# Results for crystals of the NiAs type: formation energy, Poisson's ratio and lattice parameter c

For 7 crystals of the NiAs type, the table gives the formation energy, Poisson's ratio and lattice parameter c. These are calculated values, obtained with r2SCAN in GPAW 26.7.0.

\begin{tabular}{lrrr}
\hline
crystal & formation energy (eV/atom) & Poisson's ratio & c (Å) \\
\hline
GeSn & 0.302 & 0.342 & 6.7939 \\
LiBr & -1.824 & 0.252 & 6.4502 \\
SiGe & 0.463 & 0.319 & 5.8595 \\
PdTe & -0.359 & 0.416 & 5.7420 \\
AlP & -0.438 & 0.293 & 5.7293 \\
TaC & -0.387 & 0.245 & 5.5117 \\
AlN & -1.255 & 0.202 & 4.8491 \\
\hline
\end{tabular}

In this table, SiGe has the highest formation energy, at 0.463 eV/atom, and LiBr the lowest, at −1.824 eV/atom. On the whole, a higher Poisson's ratio goes with a higher formation energy, but not in every case. Compare PdTe and SiGe. The Poisson's ratio is higher for PdTe (0.416 against 0.319), but the formation energy of PdTe is lower (−0.359 eV/atom against 0.463 eV/atom), contrary to the trend.